Listed here are 18 crystals with the rock-salt structure together with their lattice parameter a and density of states near the Fermi level, which were computed with r2SCAN+D3(BJ) using VASP.

\begin{tabular}{lrr}
\hline
crystal & a (Å) & DOS within 0.2 eV of the Fermi level (states/eV per atom) \\
\hline
MoN & 4.31 & 0.83 \\
GeC & 4.33 & 0.39 \\
GdN & 4.95 & 0.03 \\
CuSe & 5.07 & 0.50 \\
HgF & 5.18 & 0.43 \\
AsS & 5.29 & 0.59 \\
LuS & 5.33 & 0.40 \\
GaSe & 5.43 & 0.39 \\
HgS & 5.50 & 0.43 \\
CdSe & 5.66 & 0.18 \\
GdP & 5.71 & 0.06 \\
SnAs & 5.71 & 0.30 \\
AsTe & 5.86 & 0.48 \\
HgCl & 5.90 & 0.56 \\
SnSb & 6.10 & 0.36 \\
HgBr & 6.12 & 0.56 \\
HgI & 6.43 & 0.59 \\
BiI & 6.66 & 0.82 \\
\hline
\end{tabular}

At one end of the range stands MoN, whose density of states near the Fermi level of 0.83 states/eV per atom is the highest in the table, and at the other end GdN, with 0.03 states/eV per atom. The density of states near the Fermi level and the lattice parameter a show no clear relation to each other in this table. Although the density of states near the Fermi level of MoN (0.83 states/eV per atom) is almost equal to that of BiI (0.82 states/eV per atom), their lattice parameters a differ markedly, at 4.31 Å and 6.66 Å.